The density, mean nearest-neighbour distance and formation energy given here for 14 crystals with the fluorite structure are calculated values (PET-MAD-S 1.6, UPET). The column of mean atomic masses follows from the formulas and requires no calculation of the crystals.

```json
[
  {"crystal": "BaCl2", "density (g/cm³)": 3.498, "mean nearest-neighbour distance (Å)": 3.1782, "formation energy (eV/atom)": -2.981, "mean atomic mass (u)": 69.41},
  {"crystal": "SrCl2", "density (g/cm³)": 3.085, "mean nearest-neighbour distance (Å)": 3.0261, "formation energy (eV/atom)": -2.879, "mean atomic mass (u)": 52.84},
  {"crystal": "PtPb2", "density (g/cm³)": 13.058, "mean nearest-neighbour distance (Å)": 2.9307, "formation energy (eV/atom)": -0.295, "mean atomic mass (u)": 203.16},
  {"crystal": "CaCl2", "density (g/cm³)": 2.450, "mean nearest-neighbour distance (Å)": 2.9013, "formation energy (eV/atom)": -2.715, "mean atomic mass (u)": 36.99},
  {"crystal": "CaSi2", "density (g/cm³)": 2.230, "mean nearest-neighbour distance (Å)": 2.8550, "formation energy (eV/atom)": 0.558, "mean atomic mass (u)": 32.08},
  {"crystal": "AuGe2", "density (g/cm³)": 9.252, "mean nearest-neighbour distance (Å)": 2.7121, "formation energy (eV/atom)": 0.165, "mean atomic mass (u)": 114.08},
  {"crystal": "HfSi2", "density (g/cm³)": 6.344, "mean nearest-neighbour distance (Å)": 2.7121, "formation energy (eV/atom)": 0.270, "mean atomic mass (u)": 78.22},
  {"crystal": "ZrS2", "density (g/cm³)": 4.239, "mean nearest-neighbour distance (Å)": 2.7037, "formation energy (eV/atom)": -1.521, "mean atomic mass (u)": 51.78},
  {"crystal": "TiSi2", "density (g/cm³)": 3.342, "mean nearest-neighbour distance (Å)": 2.5605, "formation energy (eV/atom)": 0.071, "mean atomic mass (u)": 34.68},
  {"crystal": "LiGa2", "density (g/cm³)": 4.802, "mean nearest-neighbour distance (Å)": 2.5427, "formation energy (eV/atom)": 0.018, "mean atomic mass (u)": 48.80},
  {"crystal": "MoSi2", "density (g/cm³)": 5.029, "mean nearest-neighbour distance (Å)": 2.5360, "formation energy (eV/atom)": 0.387, "mean atomic mass (u)": 50.71},
  {"crystal": "CaH2", "density (g/cm³)": 1.790, "mean nearest-neighbour distance (Å)": 2.3319, "formation energy (eV/atom)": -0.641, "mean atomic mass (u)": 14.03},
  {"crystal": "MgF2", "density (g/cm³)": 3.481, "mean nearest-neighbour distance (Å)": 2.1291, "formation energy (eV/atom)": -3.699, "mean atomic mass (u)": 20.77},
  {"crystal": "TiH2", "density (g/cm³)": 3.823, "mean nearest-neighbour distance (Å)": 1.9162, "formation energy (eV/atom)": -0.517, "mean atomic mass (u)": 16.63}
]
```

A larger mean nearest-neighbour distance is mostly accompanied by a higher mean atomic mass in this table. An exception is CaSi2: its mean nearest-neighbour distance is larger than that of MoSi2 (2.8550 Å against 2.5360 Å), yet its mean atomic mass is lower (32.08 u against 50.71 u). Likewise, the mean nearest-neighbour distance of SrCl2 (3.0261 Å) is larger than that of AuGe2 (2.7121 Å), while the mean atomic mass of SrCl2 (52.84 u) is lower than that of AuGe2 (114.08 u).